## A look at gap between filled and empty levels and outward shift of the neighbours in point defects in crystals that contain aluminium

The table below gathers 8 point defects in crystals that contain aluminium and gives their gap between filled and empty levels and outward shift of the neighbours, all calculated with PBE in VASP.

| crystal | crystal structure | defect | gap between filled and empty levels (eV) | mean outward shift of neighbours (Å) |
|---|---|---|---|---|
| Al2AsP | P3m1 | As vacancy, cell of 35 atoms | 0.000 | -0.131 |
| Al4GaInSb6 | P3m1 | Al-on-Sb antisite (site 4 of 6), cell of 36 atoms | 0.000 | -0.134 |
| AlAgS2 | I-42d | Ag-on-Al antisite, cell of 32 atoms | 0.000 | 0.185 |
| Al2GaN3 | Cm | Ga vacancy (site 2 of 2), cell of 23 atoms | 0.093 | 0.161 |
| Al2SnPbO6 | R3 | Sn vacancy, cell of 39 atoms | 0.201 | 0.209 |
| Sc2AlN3 | Immm | Al-on-Sc antisite, cell of 30 atoms | 0.700 | -0.075 |
| AlIn3O6 | R3 | Al-on-In antisite (site 1 of 3), cell of 40 atoms | 1.571 | -0.178 |
| AlGa2InO6 | Cm | Al-on-Ga antisite (4-fold site), cell of 30 atoms | 1.702 | -0.077 |

A mean gap between filled and empty levels of 1.158 eV for the 3 crystals that contain oxygen stands against 0.159 eV for all the others. Comparing the outward shift of the neighbours with the gap between filled and empty levels reveals no obvious pattern among these crystals.